### Summary of calculated distance to the site's neighbours, substitution energy and change in volume per atom in point defects in crystals that contain beryllium

Here we summarize PET-OMat-S calculations in UPET of the distance to the site's neighbours, substitution energy and change in volume per atom for 8 point defects in crystals that contain beryllium.

```
crystal      crystal structure                      defect  mean distance to neighbours (Å)  substitution energy (eV)  change in volume (%)
Zn5Be2Se3S4                R3m  Sb-doped, cell of 42 atoms                           2.4939                       2.8                 1.183
La3BePS4                 P-43m  Ag-doped, cell of 36 atoms                           2.4247                       2.3                 2.409
BeSe               zinc blende  Ag-doped, cell of 54 atoms                           2.5179                       2.2                 2.128
LiBeAs                  P4/nmm  Sn-doped, cell of 24 atoms                           2.5273                       1.9                 2.022
Zn2BeCd3S6                P3m1  Ag-doped, cell of 36 atoms                           2.5004                       1.4                -0.478
YBe2BrN2                 P-6m2  Te-doped, cell of 24 atoms                           2.4138                       1.1                 1.012
Zn2BeHgTe4                Pmm2  Sb-doped, cell of 32 atoms                           2.6045                       0.9                -0.109
ZnBe6Ni                   R-3m  Fe-doped, cell of 32 atoms                           2.4425                       0.0                 1.307
```

The distance to the site's neighbours is largest for Sb-doped Zn2BeHgTe4, with 2.6045 Å, and smallest for Te-doped YBe2BrN2, with 2.4138 Å. Knowing the change in volume per atom of a crystal here tells you little about its distance to the site's neighbours.

The defect energies are for neutral defects, with atoms exchanged with the pure elements.